Crystals that contain arsenic: calculated electronic permittivity and Young's modulus

Table 1 gives calculated values of electronic permittivity and Young's modulus for 6 crystals that contain arsenic. The calculations used PBE+D3(BJ) and were run in the unnamed code.

```
crystal  structure  electronic relative permittivity  Young's modulus (GPa)
AsCl5       P2_1/c                               3.1                      7
LiAsBr4       C2/m                               5.4                     25
AsF5          I4/m                               2.1                     25
LiAsI4        C2/m                               7.6                     26
BiAsF10       P4/m                               2.3                     29
LiAsF4        C2/m                               2.7                     34
```

Within this table, the Young's modulus and the electronic permittivity show no evident correlation. A mean electronic permittivity of 2.4 is found for the 3 crystals that contain fluorine. The other crystals give a mean of 5.4. At 7.6, the electronic permittivity of LiAsI4 is the highest in the set. At 2.1, that of AsF5 is the lowest.